# Data on ionisation energy and minimum direct gap for films that contain fluorine

Calculations with PBEsol in CP2K 2026.2 gave the ionisation energy and minimum direct gap shown here for 7 films that contain fluorine. Structures: relaxed with r2SCAN prior to the calculations reported here.

```
crystal          crystal structure   film  ionisation energy (eV)  minimum direct gap (eV)
CsKF2(110)                  P4/mmm  5.7 Å                    5.14                      4.5
BaClF(100)                  P4/nmm  8.7 Å                    6.35                      5.2
SrF2(111)                 fluorite  9.9 Å                    7.80                      6.6
Ca2SF2(10-11)                P-3m1  9.0 Å                    2.28                      1.2
RbSrCO3F(11-20)              P-6m2  7.9 Å                    5.16                      3.5
BaCdAsF(100)                P4/nmm  6.6 Å                    3.51                      0.7
BaCdSbF(100)                P4/nmm  9.1 Å                    3.10                      0.8
```

The largest minimum direct gap in the table belongs to SrF2(111) (6.6 eV), the smallest minimum direct gap to BaCdAsF(100) (0.7 eV). The table shows a tendency for the minimum direct gap to be larger in crystals whose ionisation energy is higher. An exception is BaCdAsF(100): its ionisation energy is higher than that of Ca2SF2(10-11) (3.51 eV against 2.28 eV), but its minimum direct gap is smaller (0.7 eV against 1.2 eV).